Computed minimum optical phonon frequency, formation energy and shear modulus, crystals that contain nitrogen

We calculate the minimum optical phonon frequency, formation energy and shear modulus of 10 crystals that contain nitrogen with SevenNet-0, using SevenNet 0.13.0, and collect the results in the table below.

| crystal | structure | min. optical phonon at Γ (cm⁻¹) | formation energy (eV/atom) | shear modulus (GPa) |
|---|---|---|---|---|
| Sc6AlN7 | C2/m | 127 | -1.823 | 106.57 |
| Sc6InN7 | C2/m | 129 | -1.656 | 99.73 |
| Zr2Hf2NbN5 | R3m | 73 | -1.601 | 89.87 |
| Hf2Ti3C2N3 | Cm | 96 | -1.478 | 131.11 |
| Sc2InN3 | P-3m1 | 124 | -1.217 | 84.39 |
| YAl7N8 | Cmmm | 119 | -1.173 | 145.92 |
| ZrVCN | R3m | 120 | -0.972 | 60.57 |
| ZrWN2 | P3m1 | 34 | -0.775 | 98.33 |
| TaCrN2 | P4/mmm | 47 | -0.712 | 52.47 |
| Ge3Sn3N8 | P-6 | -62 | 0.103 | 46.78 |

For minimum optical phonon frequency, the values run between -62 cm⁻¹ for Ge3Sn3N8 and 129 cm⁻¹ for Sc6InN7. Crystals with a higher formation energy mostly have a lower minimum optical phonon frequency. The tendency does not hold for ZrVCN and Zr2Hf2NbN5. With -0.972 eV/atom against -1.601 eV/atom, ZrVCN has the higher formation energy, yet its minimum optical phonon frequency (120 cm⁻¹) is higher than that of Zr2Hf2NbN5 (73 cm⁻¹). On average, the minimum optical phonon frequency comes to 127 cm⁻¹ for the 3 crystals that contain scandium and to 61 cm⁻¹ for the rest.

If a row shows a negative frequency, read it as an imaginary one. It means the structure does not hold in this form.